Calculations with UPET 0.3.1 at the PET-OMat-S level have now been completed for 8 crystals of space group F-43m, and the table gives their density, formation energy and volume per atom.

| crystal | density (g/cm³) | formation energy (eV/atom) | volume per atom (Å³) |
|---|---|---|---|
| GaAlAs2 | 4.3 | -0.406 | 23.68 |
| AlGa6InSb8 | 5.2 | -0.129 | 30.85 |
| MnNiGeSn | 7.7 | 0.249 | 16.53 |
| CrFeCoAg | 8.2 | 0.506 | 13.99 |
| InNiCu2 | 9.1 | -0.004 | 13.77 |
| GaNiCuPd | 9.5 | -0.319 | 13.00 |
| GdMgHgPt | 11.2 | -0.675 | 21.47 |
| MnGaNiPt | 11.5 | -0.394 | 13.72 |

Looking across the table, volume per atom tends to fall as density rises, although the trend is not strict. For GdMgHgPt and CrFeCoAg, things go the other way: GdMgHgPt leads in density with 11.2 g/cm³ against 8.2 g/cm³, but its volume per atom is larger, at 21.47 Å³ compared with 13.99 Å³.

The higher density of GdMgHgPt compared with CrFeCoAg comes from the mean atomic mass, 144 u against 69 u. That outweighs the larger volume per atom of GdMgHgPt, since density is mean atomic mass divided by volume per atom. For the rest of the table the mean volume per atom is 22.50 Å³, whereas the 4 crystals that contain nickel average 14.26 Å³.